# Maximum shift of a host atom and outward shift of the neighbours in point defects in crystals that contain zinc

Listed are 13 point defects in crystals that contain zinc with their maximum shift of a host atom and outward shift of the neighbours, as calculated with Stillinger-Weber in LAMMPS 22 Jul 2025.

```
crystal     crystal structure                                                                                       defect  max. shift of a host atom (Å)  mean outward shift of neighbours (Å)
Zn5TeSeS3                 R3m                                                    S vacancy (site 3 of 3), cell of 29 atoms                           1.37                                  -0.4
ZnSe                 wurtzite                         Zn vacancy, +2% biaxial strain in the (0001) plane, cell of 35 atoms                           0.64                                  -0.2
Zn3Cd3SeS5               P3m1                                                   Zn vacancy (site 1 of 3), cell of 35 atoms                           0.63                                  -0.2
Zn3Se2S                  P3m1                                          Zn vacancy (next to 1 S and 3 Se), cell of 23 atoms                           0.32                                  -0.2
Zn2SeS                   P3m1  Zn vacancy (next to 1 S and 3 Se), −3% biaxial strain in the (0001) plane, cell of 35 atoms                           0.30                                  -0.2
ZnHgS2                    R3m                                                          Hg-on-Zn antisite, cell of 28 atoms                           0.17                                   0.1
ZnCdSeS                  Pmm2                Zn-on-Cd antisite, +0.75% biaxial strain in the (100) plane, cell of 32 atoms                           0.12                                  -0.1
Zn2Cd2Se3S                 Pm                                             S-on-Se antisite (site 3 of 3), cell of 32 atoms                           0.08                                  -0.1
Zn2Cd2SeS3                R3m                                                           S-on-Se antisite, cell of 32 atoms                           0.08                                  -0.1
ZnS                    P6_3mc                                                    S vacancy (site 3 of 3), cell of 35 atoms                           0.07                                  -0.1
ZnCd5Se2S4                 Cm                                                   Cd vacancy (site 4 of 5), cell of 23 atoms                           0.06                                   0.0
Zn4SeS3                 P-43m                                                                  S vacancy, cell of 31 atoms                           0.04                                   0.0
Zn5SeS4                   I-4                                                                  S vacancy, cell of 29 atoms                           0.03                                   0.0
```

Outward shift of the neighbours and maximum shift of a host atom tend to move in opposite directions, a larger outward shift of the neighbours mostly going with a smaller maximum shift of a host atom. The tendency does not hold for the Hg-on-Zn antisite in ZnHgS2 and the S vacancy in ZnS: the outward shift of the neighbours of the Hg-on-Zn antisite in ZnHgS2 is larger (0.1 Å against -0.1 Å), while its maximum shift of a host atom is larger (0.17 Å against 0.07 Å). Of the crystals listed, the S vacancy in Zn5TeSeS3 has the largest maximum shift of a host atom (1.37 Å) and the S vacancy in Zn5SeS4 the smallest maximum shift of a host atom (0.03 Å).